## Palladium-doped crystals: distance to the site's neighbours, substitution energy and change in volume per atom

Below are the distance to the site's neighbours, substitution energy and change in volume per atom of 10 palladium-doped crystals. The values are results of PET-OMat-S calculations carried out with UPET.

```json
[
  {"crystal": "CdSiP2", "crystal structure": "I-42d", "defect": "Pd-doped, cell of 40 atoms", "mean distance to neighbours (Å)": 2.39, "substitution energy (eV)": 0.3, "change in volume (%)": -1.297},
  {"crystal": "Fe2CoNi3B6", "crystal structure": "Amm2", "defect": "Pd-doped, cell of 24 atoms", "mean distance to neighbours (Å)": 2.23, "substitution energy (eV)": 1.1, "change in volume (%)": 2.829},
  {"crystal": "Pt3Rh", "crystal structure": "P4/mmm", "defect": "Pd-doped, +2.4% biaxial strain in the (001) plane, cell of 32 atoms", "mean distance to neighbours (Å)": 2.79, "substitution energy (eV)": 0.0, "change in volume (%)": -0.086},
  {"crystal": "Ba2CaIrO6", "crystal structure": "Fm-3m", "defect": "Pd-doped, cell of 40 atoms", "mean distance to neighbours (Å)": 2.01, "substitution energy (eV)": 2.4, "change in volume (%)": -0.011},
  {"crystal": "Ni3Si", "crystal structure": "Cu3Au type", "defect": "Pd-doped, cell of 32 atoms", "mean distance to neighbours (Å)": 2.54, "substitution energy (eV)": 0.4, "change in volume (%)": 1.479},
  {"crystal": "TiAg", "crystal structure": "P4/nmm", "defect": "Pd-doped, cell of 32 atoms", "mean distance to neighbours (Å)": 2.92, "substitution energy (eV)": -0.8, "change in volume (%)": -0.507},
  {"crystal": "LuInAu2", "crystal structure": "Heusler", "defect": "Pd-doped, cell of 32 atoms", "mean distance to neighbours (Å)": 2.96, "substitution energy (eV)": -0.4, "change in volume (%)": -0.449},
  {"crystal": "AlRu", "crystal structure": "CsCl type", "defect": "Pd-doped, cell of 32 atoms", "mean distance to neighbours (Å)": 2.65, "substitution energy (eV)": -1.0, "change in volume (%)": 0.209},
  {"crystal": "AlCu", "crystal structure": "C2/m", "defect": "Pd-doped, cell of 30 atoms", "mean distance to neighbours (Å)": 2.64, "substitution energy (eV)": -1.3, "change in volume (%)": 0.962},
  {"crystal": "Au3Pt5", "crystal structure": "I4/mmm", "defect": "Pd-doped, cell of 32 atoms", "mean distance to neighbours (Å)": 2.83, "substitution energy (eV)": -0.2, "change in volume (%)": -0.457}
]
```

Of all crystals in the table, Pd-doped Ba2CaIrO6 has the highest substitution energy, at 2.4 eV. Pd-doped AlCu has the lowest, at -1.3 eV. For most crystals in the table, a higher substitution energy corresponds to a smaller distance to the site's neighbours. The trend is broken by Pd-doped LuInAu2 and Pd-doped AlCu. With -0.4 eV, Pd-doped LuInAu2 has a higher substitution energy than Pd-doped AlCu with -1.3 eV, but the distance to the site's neighbours of Pd-doped LuInAu2 (2.96 Å) is larger than that of Pd-doped AlCu (2.64 Å). The defects are neutral, and their energies are for atoms exchanged with the pure elements.